Results for crystals that contain gold: formation energy, density and volume per atom

Calculated formation energy, density and volume per atom for 10 crystals that contain gold are tabulated here. Method: PBEsol, program: VASP 6.6.1. Unlike the other columns, the mean atomic mass needs no calculation: the formula fixes it.

| crystal | formation energy (eV/atom) | density (g/cm³) | mean atomic mass (u) | volume per atom (Å³) |
|---|---|---|---|---|
| K3AuH4O4 (Imm2) | -1.0622 | 4.08 | 32 | 12.951 |
| AuSn2AsO6 (Pmm2) | -1.0274 | 7.65 | 61 | 13.138 |
| LiAuIr2O6 (R3) | -0.6774 | 10.60 | 68 | 10.716 |
| Mg6AuPd (P4/mmm) | -0.3397 | 5.07 | 56 | 18.378 |
| NiCuAu2Sn2 (Immm) | -0.1457 | 12.07 | 126 | 17.279 |
| CdAu (WC type) | -0.1129 | 14.02 | 155 | 18.324 |
| ZnCd3Au4 (R-3m) | -0.0894 | 13.99 | 149 | 17.664 |
| In2AuSn2 (I4/mmm) | -0.0483 | 9.20 | 133 | 23.983 |
| Cu2AuSn (Ama2) | -0.0289 | 11.73 | 111 | 15.674 |
| In3NiAu2 (P3m1) | 0.0344 | 10.89 | 133 | 20.259 |

The formation energy is highest for In3NiAu2 and lowest for K3AuH4O4, at 0.0344 eV/atom and -1.0622 eV/atom. In most cases a higher mean atomic mass comes with a higher formation energy. The comparison between CdAu and Cu2AuSn breaks the pattern. The mean atomic mass is 155 u for CdAu and 111 u for Cu2AuSn, but the formation energy of CdAu, -0.1129 eV/atom, is lower than the -0.0289 eV/atom found for Cu2AuSn. Crystals that contain oxygen, 3 in all, show a mean formation energy of -0.9223 eV/atom. For the others the mean is -0.1044 eV/atom.